## Computed change in volume per atom, distance to the site's neighbours and density of states near the Fermi level of point defects in crystals that contain aluminium

The table below collects the change in volume per atom, distance to the site's neighbours and density of states near the Fermi level of 17 point defects in crystals that contain aluminium, all of which were calculated at the PBEsol level with the unnamed plane-wave code.

```
crystal       crystal structure                      defect  change in volume (%)  mean distance to neighbours (Å)  DOS within 0.4 eV of the Fermi level (states/eV per atom)
TiAlCo2                 Heusler  Fe-doped, cell of 32 atoms                 −0.18                            2.486                                                       0.58
ScAl2               cubic Laves  Hf-doped, cell of 24 atoms                 −0.73                            3.132                                                       0.51
Ti2Al9Ni2Cu2               P3m1                      25% Co                 −0.13                            2.593                                                       0.46
Al                       I4/mmm                    6.25% Ru                 −3.55                            2.763                                                       0.44
TaAl4Ir5                 P4/mmm  Nb-doped, cell of 40 atoms                  0.02                            2.852                                                       0.21
Al2Cu                      Cmcm  Ga-doped, cell of 36 atoms                  0.05                            2.747                                                       0.34
Sr2AlGa3Au4                C222  In-doped, cell of 30 atoms                  1.49                            2.761                                                       0.42
Al3Ir                  P6_3/mmc                    4.17% Ga                  0.07                            2.756                                                       0.22
Al2CuRu                  P4/mmm  Ga-doped, cell of 32 atoms                  0.06                            2.748                                                       0.30
TaAl3                    I4/mmm  Fe-doped, cell of 36 atoms                 −0.33                            2.776                                                       0.29
AlCu                       C2/m                      10% Sn                  3.19                            2.783                                                       0.23
Al3NiCuPt                   R3m  Zn-doped, cell of 24 atoms                 −0.25                            2.686                                                       0.51
TiAl2                      Cmmm  Hf-doped, cell of 36 atoms                  0.96                            2.853                                                       0.48
Al4Ni3                     C2/m                    16.7% Pd                  2.84                            2.689                                                       0.26
MnAlGe                   P4/nmm                      25% Sn                  4.31                            2.690                                                       0.55
Al3Ni2                    P-3m1  Co-doped, cell of 45 atoms                 −0.09                            2.511                                                       0.30
Al2Fe6C                  P4/mmm  Mo-doped, cell of 36 atoms                  1.42                            2.014                                                       0.88
```

The largest change in volume per atom in the set belongs to MnAlGe with 25% Sn (4.31 %), and the smallest to Al with 6.25% Ru (−3.55 %). Within this table, the density of states near the Fermi level and the change in volume per atom show no clear relation to each other.